**The effective hole mass, band gap and formation energy of crystals of four elements**

The effective hole mass, band gap and formation energy of 17 crystals of four elements were calculated with PBE+D3(BJ) by means of GPAW. The values are reported in the table below. The mean atomic mass given in the table is not a result of the calculations but follows directly from the formula. Compared with measurement, band gaps from PBE+D3(BJ) are usually too small.

| crystal | structure | hole mass (mₑ) | band gap (eV) | mean atomic mass (u) | formation energy (eV/atom) |
|---|---|---|---|---|---|
| In3SbSe4S2 | Cm | 0.5 | 0.447 | 84.62 | -0.4924 |
| SiGe2Pb3Cl18 | R32 | 3.3 | 2.087 | 59.71 | -1.0601 |
| ZrHfSeS3 | Cm | 0.6 | 0.588 | 74.14 | -1.6061 |
| GaInSeS | Pm | 0.2 | 0.707 | 73.89 | -0.5808 |
| Cu2WSe2S2 | P2 | 0.8 | 0.994 | 76.14 | -0.3353 |
| LuTlPI | R3m | 0.5 | 1.578 | 134.31 | -1.0373 |
| Na2CaH2Cl2 | P4/mmm | 1.1 | 2.651 | 22.71 | -1.1757 |
| NaBiAsBr | R3m | 0.4 | 0.835 | 96.70 | -0.7725 |
| ZrTiN2Cl2 | P2/m | 0.9 | 1.062 | 39.67 | -1.7609 |
| ZrHfSeS3 | P3m1 | 0.3 | 0.400 | 74.14 | -1.6054 |
| ZrHfN2Cl2 | C2/m | 0.9 | 1.955 | 61.44 | -1.9506 |
| ZrSb2H2O6 | P-3m1 | 2.5 | 3.124 | 39.34 | -1.3887 |
| MgPbSeS | P-6m2 | 0.6 | 1.000 | 85.63 | -0.6926 |
| Sb4TeSe3S2 | Cm | 0.2 | 0.301 | 91.57 | -0.2755 |
| Ga2In2Se3S | Cm | 0.2 | 0.575 | 79.76 | -0.5464 |
| Al2CdSiO6 | P-3m1 | 1.3 | 0.441 | 29.05 | -2.1862 |
| Ga12Te9SeS2 | P31m | 0.2 | 0.404 | 88.67 | -0.3701 |

In general, a larger effective hole mass is accompanied by a lower mean atomic mass, although the relation is not strict. Comparison of MgPbSeS with GaInSeS shows a departure from this pattern. The effective hole mass of MgPbSeS is larger (0.6 mₑ compared with 0.2 mₑ), whereas its mean atomic mass is higher (85.63 u compared with 73.89 u). Of the crystals listed, 9 contain selenium. Their mean effective hole mass is 0.4 mₑ, against 1.4 mₑ for the others.